**Calculated maximum zone-centre phonon frequency without LO shift and minimum optical phonon frequency for crystals of two elements**

For 8 crystals of two elements, we calculated the maximum zone-centre phonon frequency without LO shift and minimum optical phonon frequency with PET-OMAD-S, using UPET. The results are given below. The column of mean atomic mass is determined by the formula, not by the calculations.

\begin{tabular}{lrrr}
\hline
crystal & max. phonon at Γ, no LO shift (cm⁻¹) & mean atomic mass (u) & min. optical phonon at Γ (cm⁻¹) \\
\hline
KN3 (P4/mmm) & 2153 & 20 & 92 \\
MgAg3 (Cu3Au type) & 229 & 87 & 108 \\
LaIn3 (Cu3Au type) & 138 & 121 & 72 \\
RuSi (P2\_13) & 434 & 65 & 138 \\
W3Si (Pm-3n) & 323 & 145 & 107 \\
SiO2 (R32) & 1124 & 20 & 50 \\
WO3 (P4/ncc) & 1045 & 58 & -39 \\
As2Se5 (Fdd2) & 282 & 78 & 22 \\
\hline
\end{tabular}

The highest maximum zone-centre phonon frequency without LO shift in the set belongs to KN3, at 2153 cm⁻¹, while LaIn3 has the lowest maximum zone-centre phonon frequency without LO shift, at 138 cm⁻¹. A higher mean atomic mass is, in most cases, accompanied by a lower maximum zone-centre phonon frequency without LO shift. Compared with MgAg3, W3Si has a higher mean atomic mass (145 u against 87 u) but a higher maximum zone-centre phonon frequency without LO shift (323 cm⁻¹ against 229 cm⁻¹), contrary to the trend. Any negative frequency in the phonon table corresponds to an imaginary mode. Such a mode means that the structure is not stable as given.